### Computed longitudinal speed of sound, shear modulus, Poisson's ratio and elastic constant C11 of crystals of space group I4/m

We calculate the longitudinal speed of sound, shear modulus, Poisson's ratio and elastic constant C11 of 16 crystals of space group I4/m with SevenNet-l3i5, using SevenNet, and collect the results below.

```
crystal    longitudinal speed of sound (km/s)  shear modulus (GPa)  Poisson's ratio  C11 (GPa)
Mg4ZnO5                                   8.1                   91            0.248      255.5
Ru4W                                      5.5                   86            0.367      384.0
Mg4VO5                                    8.1                   85            0.243      239.0
CrNi4                                     6.2                   83            0.333      311.8
Nb4VN5                                    7.2                   79            0.376      452.5
Hf4CrN5                                   5.4                   76            0.361      339.8
Co2NiPt12                                 4.4                   76            0.366      340.3
CoNi2Pt12                                 4.3                   70            0.377      337.0
Sr4CaO5                                   5.9                   57            0.228      164.1
VW4N5                                     5.0                   49            0.420      374.2
Mg5TeS4                                   6.0                   37            0.260      115.1
Hf5Se4                                    3.5                   35            0.311      104.7
Ti5Se4                                    4.8                   34            0.316      114.0
Zr5Se4                                    4.2                   32            0.299       92.7
Nb5Se4                                    4.2                   30            0.352      114.5
Ba2HfPbO6                                 4.6                   30            0.396      223.1
```

Nb4VN5 has the highest elastic constant C11 in the table, at 452.5 GPa, and Zr5Se4 the lowest, at 92.7 GPa. In general, where the shear modulus is higher, the elastic constant C11 is higher too. One exception is Mg4VO5 compared with VW4N5. Its shear modulus is higher (85 GPa against 49 GPa), while its elastic constant C11 is lower (239.0 GPa against 374.2 GPa). Mg4ZnO5 also breaks the pattern. It has the higher shear modulus (91 GPa against 79 GPa for Nb4VN5), yet its elastic constant C11 is lower (255.5 GPa against 452.5 GPa). For the 4 crystals that contain selenium, the elastic constant C11 averages 106.5 GPa. The rest average 294.7 GPa. The shear modulus hardly separates Ru4W (86 GPa) from Mg4VO5 (85 GPa), while the elastic constant C11 does: 384.0 GPa against 239.0 GPa.